## Mean nearest-neighbour distances of crystals that contain fluorine

These 8 crystals that contain fluorine are listed with their mean nearest-neighbour distances, which we calculated with MACE-MPA-0 in MACE 0.3.16. The formula alone gives the mean atomic mass. It does not depend on the calculations.

| crystal | structure | mean nearest-neighbour distance (Å) | mean atomic mass (u) |
|---|---|---|---|
| KBe2BO3F2 | R32 | 1.618 | 17 |
| CaMgF4 | Cmmm | 2.072 | 23 |
| LiMnF3 | R-3 | 2.060 | 24 |
| K2CoF4 | I4/mmm | 2.242 | 30 |
| KZnF3 | cubic perovskite | 2.242 | 32 |
| GeF2 | Pnma | 1.969 | 37 |
| CsMgF3 | cubic perovskite | 2.297 | 43 |
| CsF | rock salt | 3.047 | 76 |

The largest mean nearest-neighbour distance belongs to CsF, at 3.047 Å, and the smallest mean nearest-neighbour distance to KBe2BO3F2, at 1.618 Å. Sort by mean nearest-neighbour distance and the mean atomic mass mostly climbs along, though a few crystals step out of line. CaMgF4 breaks this: its mean nearest-neighbour distance is larger than that of GeF2, 2.072 Å against 1.969 Å, yet its mean atomic mass is lower, 23 u against 37 u.